## Values of band gaps for crystals that contain sulfur

Calculations with HSE06@PBE, performed in GPAW, provide the band gaps of the 18 crystals that contain sulfur shown below. The geometries come from an earlier relaxation with PBE+D3(BJ). As a quantity determined by the formula, the mean atomic mass is not among the calculated results.

| crystal | mean atomic mass (u) | band gap (eV) |
|---|---|---|
| Sb4SeS3I4 (Pm) | 97.5 | 2.054 |
| ZnSnS2 (Cm) | 62.1 | 1.858 |
| Ga2In4Se3S3 (Cm) | 77.7 | 1.812 |
| Hf4SeS7 (P3m1) | 84.8 | 1.582 |
| Sn5Se2S8 (P3m1) | 67.2 | 1.379 |
| Zr2HfSe2S4 (Cm) | 71.9 | 1.367 |
| W3MoS8 (Pmm2) | 75.3 | 1.313 |
| WMo3S8 (Cmcm) | 60.7 | 1.288 |
| W4Se7S (Pm) | 110.0 | 1.252 |
| W4Se7S (Cm) | 110.0 | 1.250 |
| MoSeS (C2/m) | 69.0 | 1.197 |
| Mo2SeS3 (P2/m) | 61.2 | 1.162 |
| Sn3Se5S (P3m1) | 87.0 | 1.093 |
| Mo4Se7S (P3m1) | 80.7 | 1.031 |
| Mo4TeSe2S5 (Pm) | 69.1 | 0.947 |
| WMo3Te2S6 (Pm) | 76.6 | 0.738 |
| CdSnS2 (Cm) | 73.8 | 0.727 |
| Sb2TeSeS (Pm) | 96.4 | 0.530 |

For the crystals listed, the mean atomic mass varies without any clear dependence on the band gap. The largest band gap belongs to Sb4SeS3I4 (2.054 eV), the smallest to Sb2TeSeS (0.530 eV).